### Maximum atomic spin moment, distance to the site's neighbours and change in volume per atom for a set of point defects in crystals that contain zinc

This file holds maximum atomic spin moment, distance to the site's neighbours and change in volume per atom for 11 point defects in crystals that contain zinc. The values come from PBEsol calculations run in VASP 6.6.1.

```
crystal     crystal structure                      defect  max. spin moment of an atom (μB)  mean distance to neighbours (Å)  change in volume (%)
MgZnO2                   C2/m   P-doped, cell of 32 atoms                              0.20                           2.3462                   6.0
Zn2Co3                   P3m1                    16.7% Al                              1.62                           2.5907                   4.2
ZnN2O6                   Pa-3  Si-doped, cell of 36 atoms                              0.11                           1.5685                   4.2
ZnO                  P4_2/mnm  Ag-doped, cell of 32 atoms                              0.28                           2.2034                   1.7
MgZn2O3                  Imm2                      25% Mn                              4.27                           2.0203                   1.4
ZnSe2                    Pa-3  Br-doped, cell of 24 atoms                              0.37                           2.7190                   0.9
ZnCo2S4                spinel  Mn-doped, cell of 28 atoms                              2.07                           2.2813                   0.8
MgZnSn4O10               Amm2                       10% N                              0.34                           2.1282                   0.5
MgZn2CdO4                P3m1  Ni-doped, cell of 32 atoms                              1.55                           1.9541                  -0.3
MnZn                CsCl type                    6.25% Ni                              2.88                           2.5023                  -0.8
ZnS                    P6_3mc                     12.5% N                              0.50                           2.2867                  -3.4
```

Br-doped ZnSe2 has the largest distance to the site's neighbours in the table, 2.7190 Å. Si-doped ZnN2O6 has the smallest distance to the site's neighbours, 1.5685 Å. The distance to the site's neighbours does not follow the maximum atomic spin moment in any clear way in these data. Mean distance to the site's neighbours: 2.0368 Å for the 6 crystals that contain oxygen, 2.4760 Å for the others.